### Computed bulk modulus, mean nearest-neighbour distance, Young's modulus and formation energy across crystals that contain manganese

Here we compare bulk modulus, mean nearest-neighbour distance, Young's modulus and formation energy for 19 crystals that contain manganese. The values come from calculations with MACE-MPA-0, run in MACE.

| crystal | structure | bulk modulus (GPa) | mean nearest-neighbour distance (Å) | Young's modulus (GPa) | formation energy (eV/atom) |
|---|---|---|---|---|---|
| MnGaFePt | F-43m | 165 | 2.62 | 148.00 | -0.303 |
| Mn5Ir2Mo | Amm2 | 120 | 2.54 | 191.58 | -0.139 |
| MnFe7Ni5Ir | P4mm | 180 | 2.52 | 231.77 | -0.010 |
| Mn3FeNi12 | Im-3m | 197 | 2.51 | 255.74 | -0.122 |
| MnIrS4 | P2_1/c | 176 | 2.27 | 260.73 | -0.446 |
| MnFeNi6 | Pmm2 | 185 | 2.49 | 217.55 | -0.074 |
| HfMn | CsCl type | 127 | 2.75 | 191.77 | -0.185 |
| V7Mn | I4/mmm | 203 | 2.55 | 160.42 | -0.096 |
| Mn2Fe3Ni5 | P2/m | 153 | 2.52 | 210.20 | -0.040 |
| MnFeNi3Pt3 | P4mm | 210 | 2.59 | 241.10 | -0.189 |
| Mn3CoTe4 | C2/m | 40 | 2.75 | 59.59 | -0.095 |
| Mn2SiB | Pmn2_1 | 177 | 2.09 | 221.01 | -0.277 |
| Mn2Fe3Ni7 | Pmmm | 175 | 2.51 | 247.79 | -0.057 |
| MnFe4Pd5 | P2/m | 160 | 2.68 | 178.49 | -0.073 |
| MnFe2 | CdI2 type | 114 | 2.45 | 191.31 | 0.070 |
| Mn6Zn2BN | P4/mmm | 138 | 2.07 | 195.12 | -0.151 |
| Mn2FeSn | Ama2 | 82 | 2.53 | 118.35 | 0.080 |
| MnFe4Co3 | P4/mmm | 172 | 2.47 | 236.30 | -0.004 |
| Mn2PCl | P-6m2 | 47 | 2.46 | 33.23 | -0.405 |

The highest bulk modulus belongs to MnFeNi3Pt3 (210 GPa). The lowest bulk modulus belongs to Mn3CoTe4 (40 GPa). As a rule, a higher bulk modulus goes with a higher Young's modulus. Some crystals may not follow it. V7Mn goes against this. Its bulk modulus is higher than that of MnFe4Co3, 203 GPa against 172 GPa. Yet its Young's modulus is lower: 160.42 GPa against 236.30 GPa. The 6 crystals that contain nickel have a mean bulk modulus of 183 GPa. The others average 132 GPa.